Density and volume per atom across crystals that contain sulfur

Density and volume per atom, calculated with PBEsol+D3(BJ) in VASP, for 11 crystals that contain sulfur. Values are below. Mean atomic mass here is a formula value, not an output of the runs.

| crystal | structure | density (g/cm³) | volume per atom (Å³) | mean atomic mass (u) |
|---|---|---|---|---|
| ZnS | wurtzite | 4.3 | 18.7 | 49 |
| CdS | rock salt | 6.3 | 19.1 | 72 |
| YS | rock salt | 5.1 | 19.7 | 60 |
| Ga4SeS3 | P3m1 | 4.5 | 21.0 | 57 |
| SnS2 | P6_3mc | 4.8 | 21.2 | 61 |
| MgS | wurtzite | 2.1 | 21.9 | 28 |
| PbS | CsCl type | 9.1 | 21.9 | 120 |
| EuS | rock salt | 6.8 | 22.4 | 92 |
| TlS | rock salt | 8.7 | 22.6 | 118 |
| PbS | Cmcm | 8.3 | 23.9 | 120 |
| PbS | rock salt | 8.0 | 24.8 | 120 |

Crystals with a larger volume per atom mostly have a higher mean atomic mass too. Not without exceptions. Not all pairs follow. For MgS, volume per atom is 21.9 Å³ and mean atomic mass is 28 u. For CdS, volume per atom is 19.1 Å³ and mean atomic mass is 72 u. So the larger volume per atom comes with the lower mean atomic mass here. Largest value of volume per atom is for PbS (rock salt) (24.8 Å³). Smallest is for ZnS (18.7 Å³).